For this exercise we computed the Poisson's ratio, formation energy, transverse speed of sound and mean nearest-neighbour distance of 11 crystals that contain palladium with MACE-MPA-0, using MACE, and collected the results in the following table.

| crystal | Poisson's ratio | formation energy (eV/atom) | transverse speed of sound (km/s) | mean nearest-neighbour distance (Å) |
|---|---|---|---|---|
| Co3Pd3PtW (P-4m2) | 0.32 | 0.0116 | 2.511 | 2.6105 |
| NiPd2RuSi8 (Cm) | 0.43 | -0.2766 | 1.817 | 2.4005 |
| FeCo2Pd3 (Pmm2) | 0.32 | 0.0049 | 2.616 | 2.5843 |
| Al2Cd3HgPd2 (Pm) | 0.35 | -0.2356 | 1.478 | 2.6902 |
| Fe2PdPt (P4/mmm) | 0.31 | -0.1405 | 2.537 | 2.6971 |
| Fe3Ni5PdPt3 (Pmmm) | 0.32 | -0.1261 | 2.672 | 2.5649 |
| Pd7RhMo (Fmm2) | 0.33 | -0.0789 | 2.487 | 2.6912 |
| Co10AgPd3 (Pm) | 0.29 | 0.1366 | 2.962 | 2.4899 |
| FePdB2 (Imma) | 0.37 | -0.0663 | 2.561 | 2.0211 |
| MnPdPtRu (Pmmm) | 0.29 | -0.0851 | 2.724 | 2.7379 |
| SrZrAl4Pd4 (P4mm) | 0.39 | -0.7134 | 1.887 | 2.6177 |

Averaged over the 4 crystals that contain platinum, the Poisson's ratio comes to 0.31, compared with 0.35 for the rest of the table. On the whole, the Poisson's ratio falls as the transverse speed of sound rises: where the transverse speed of sound is higher, the Poisson's ratio is usually lower. You can see an exception in FeCo2Pd3 and Fe2PdPt: FeCo2Pd3 has the higher transverse speed of sound of the two, 2.616 km/s compared with 2.537 km/s, and still its Poisson's ratio (0.32) is higher than that of Fe2PdPt (0.31). Another counterexample is found in FePdB2 and Co3Pd3PtW, since FePdB2 has the higher transverse speed of sound of the two (2.561 km/s, compared with 2.511 km/s for Co3Pd3PtW) and yet its Poisson's ratio, 0.37, is higher than the 0.32 of Co3Pd3PtW.